## Comparing surface energy, density of states near the Fermi level and work function across films with (010) faces that contain carbon

The following table covers 8 films with (010) faces that contain carbon. It shows their calculated surface energy, density of states near the Fermi level and work function, obtained with PBE in CP2K.

```
crystal        crystal structure    film  surface energy (J/m²)  DOS within 0.2 eV of the Fermi level (states/eV per atom)  work function (eV)
Ti3WCN(010)                 Imm2   6.4 Å                    2.0                                                        0.6                3.57
YCoC2(010)                  Amm2  11.3 Å                    2.3                                                        0.4                4.17
Hf4CN3(010)                 C2/m   6.5 Å                    3.1                                                        0.5                3.40
Ta2NbCN2(010)               Amm2  18.5 Å                    3.2                                                        0.4                4.60
TaNbC2(010)                 C2/m  14.2 Å                    3.2                                                        0.4                4.04
V2C(010)                    Pbcn   5.7 Å                    3.4                                                        1.0                3.52
Ta5NbC6(010)                C2/m  14.3 Å                    3.4                                                        0.4                4.16
ZrTa3C4(010)              P2_1/m   4.8 Å                    3.5                                                        0.6                4.04
```

On the whole, a higher density of states near the Fermi level goes with a smaller work function in this table. A few crystals may not follow this. The tendency does not hold everywhere. Take Ti3WCN(010) and Hf4CN3(010). The density of states near the Fermi level of Ti3WCN(010) is 0.6 states/eV per atom and that of Hf4CN3(010) is 0.5 states/eV per atom, so Ti3WCN(010) has the higher density of states near the Fermi level. Even so, the work function of Ti3WCN(010) is larger than that of Hf4CN3(010), 3.57 eV compared with 3.40 eV.